This table lists the effective hole mass, band gap and formation energy of 7 crystals that contain fluorine. All values were calculated with optB88-vdW in SIESTA.

\begin{tabular}{lrrrr}
\hline
crystal & structure & hole mass (mₑ) & band gap (eV) & formation energy (eV/atom) \\
\hline
LiInH2F2 & R3m & 0.9 & 2.05 & -1.366 \\
LiScH2F2 & R3m & 2.0 & 3.00 & -2.135 \\
MgCdHF3 & Cmcm & 2.2 & 4.35 & -2.448 \\
SrPbF4 & R-3m & 4.8 & 4.58 & -3.583 \\
MgHgHF3 & Cmcm & 1.9 & 3.12 & -2.252 \\
CaZnBiF & P4/nmm & 0.3 & 0.31 & -1.807 \\
CaMgBiF & P4/nmm & 0.4 & 0.83 & -1.982 \\
\hline
\end{tabular}

- A rough rule holds in this set. A higher formation energy tends to come with a smaller band gap. Treat it as a tendency only.
- Not every pair follows the trend. For LiInH2F2 the formation energy is -1.366 eV/atom and the band gap is 2.05 eV. For CaZnBiF they are -1.807 eV/atom and 0.31 eV. So LiInH2F2 has the higher formation energy, but its band gap is larger.
- For LiInH2F2 the formation energy is -1.366 eV/atom. No crystal in the table goes above that. For SrPbF4 it is -3.583 eV/atom, and none goes below.